Computed volume per atom, product of resistivity and mean free path and lattice parameter c across crystals of space group I4/m

Calculations with PBE in VASP 6.6.1 gave the volume per atom, product of resistivity and mean free path and lattice parameter c of 6 crystals of space group I4/m, which are listed here. The mean atomic mass is not a calculated result but follows from the formula.

```
crystal  volume per atom (Å³)  mean atomic mass (u)  resistivity × mean free path (×10⁻¹⁶ Ω m²)  c (Å)
W4Mo                     16.1                   166                                         8.3  3.180
MnAu4                    17.3                   169                                        11.6  4.016
TiW4                     16.1                   157                                         9.3  3.170
CrAu4                    17.4                   168                                        11.0  4.085
AgW4                     16.5                   169                                        10.4  3.205
TiAu4                    17.3                   167                                        26.6  4.004
```

Crystals with a larger product of resistivity and mean free path tend to have a larger volume per atom. The tendency does not hold for TiAu4 and CrAu4. Although TiAu4 has the larger product of resistivity and mean free path, 26.6 ×10⁻¹⁶ Ω m² compared with 11.0 ×10⁻¹⁶ Ω m², its volume per atom of 17.3 Å³ is smaller than the 17.4 Å³ of CrAu4.